### Calculated volume per atom, density and formation energy of crystals that contain gallium

The table below lists the volume per atom, density and formation energy of 14 crystals that contain gallium, as calculated with PBEsol in VASP 6.6.1. The values of the mean atomic mass follow directly from the chemical formula and are not calculated results.

```
crystal	structure	volume per atom (Å³)	density (g/cm³)	mean atomic mass (u)	formation energy (eV/atom)
SrLaGaO4	I4mm	13.2	6.49	51.5	-2.841
AlGa2InO6	Pm	11.1	5.66	37.7	-2.104
GaFeP2O6	R3m	12.6	3.72	28.4	-1.553
Sc2GaN3	Immm	10.7	5.23	33.6	-1.400
ScAlGaInN4	P2/m	10.4	6.24	39.1	-0.787
LuGaB4	Cmmm	10.0	7.99	48.0	-0.307
GaIn6Te6Se	R3m	27.9	6.81	114.5	-0.292
Li2Ga2HgAs	P3m1	18.8	6.33	71.5	-0.287
GaCuSe2	I4_1/amd	17.8	6.80	72.8	-0.270
AlGa3In2As6	P3m1	24.5	5.16	76.3	-0.258
Mn3CrGa2	Amm2	11.5	8.60	59.4	-0.146
Al2GaIn3Sb3As3	P31m	28.5	5.14	88.2	-0.109
GaInAsN	Pc	18.8	6.04	68.4	0.009
AlGaInSb2As	C222	22.8	6.45	88.3	0.024
```

As a rule, the crystals with the higher mean atomic mass are also those with the higher formation energy. An exception is found in GaIn6Te6Se and GaInAsN: GaIn6Te6Se has the higher mean atomic mass of the two (114.5 u against 68.4 u), yet its formation energy is lower than that of GaInAsN (-0.292 eV/atom against 0.009 eV/atom). A mean formation energy of -2.166 eV/atom is found for the 3 crystals that contain oxygen, compared with -0.348 eV/atom for the rest.